**Point defects in crystals that contain tantalum compared by gap between filled and empty levels and change in volume per atom**

The table lists the gap between filled and empty levels and change in volume per atom of 10 point defects in crystals that contain tantalum, calculated with r2SCAN+rVV10 in the unnamed code.

```
crystal  crystal structure                      defect  gap between filled and empty levels (eV)  change in volume (%)
LiTaO3                 R3c  Pb-doped, cell of 40 atoms                                     0.000                   1.6
TaAs                I4_1md  Si-doped, cell of 36 atoms                                     0.000                  −0.2
SrTaNO2               C2/m  La-doped, cell of 40 atoms                                     0.000                  −0.2
Ta2VO6            P4_2/mnm  Nb-doped, cell of 36 atoms                                     0.000                   1.0
YTaO4                 C2/c  Mg-doped, cell of 24 atoms                                     0.000                  −2.0
TaInO4                P2/c  Ge-doped, cell of 24 atoms                                     0.229                  −1.4
Ta2NiO6           P4_2/mnm  Cu-doped, cell of 36 atoms                                     0.790                   0.2
Ta3N5                 Cmcm   V-doped, cell of 48 atoms                                     1.345                  −0.8
Ta2O5                 Pmmn                    6.25% Sb                                     2.785                  −0.2
K3TaO8               I-42m  Rb-doped, cell of 24 atoms                                     3.959                   1.8
```

In this table the change in volume per atom and the gap between filled and empty levels show no clear relation.